We use MACE 0.3.16 to calculate, with MACE-MPA-0, the volume per atom and bulk modulus of 15 crystals of four elements. The table collects the results.

```
crystal      structure  volume per atom (Å³)  bulk modulus (GPa)
HfNb2V3N6         P3m1                 9.973                 278
NbMo2CN2            Pm                11.143                 243
AlCoCuIr         F-43m                12.767                 194
BaCaHf2O6       P4/mmm                14.331                 164
Ba2TiNbO6       P4/mmm                13.791                 158
ErCoCuB2         I-4m2                11.231                 155
BaSn2PbO6         Amm2                14.494                 116
Ti4AlInP2        P-6m2                17.432                 114
Sr4ScNbSe8        C2/m                29.358                  46
Ge2SnTeSe2        P3m1                26.893                  29
BaSr2Ca3Hg4         Pm                34.808                  25
RbCd3HgAs3        Pmm2                28.265                  22
TiNbTe2Se2          Pm                27.242                  19
Cs2Pd2PtSe4       Fmmm                30.558                  19
Cs2AuBiI6       P4/mmm                47.244                  15
```

The bulk modulus and the volume per atom mostly move in opposite directions in this table. The tendency fails for BaSr2Ca3Hg4 against TiNbTe2Se2: the bulk modulus of BaSr2Ca3Hg4 is higher (25 GPa versus 19 GPa), and still its volume per atom is larger (34.808 Å³ versus 27.242 Å³). If we take the 4 crystals that contain selenium, their bulk modulus averages 28 GPa. The rest average 135 GPa. Such calculations say nothing about whether each crystal can be made. Some of the crystals listed exist only on paper.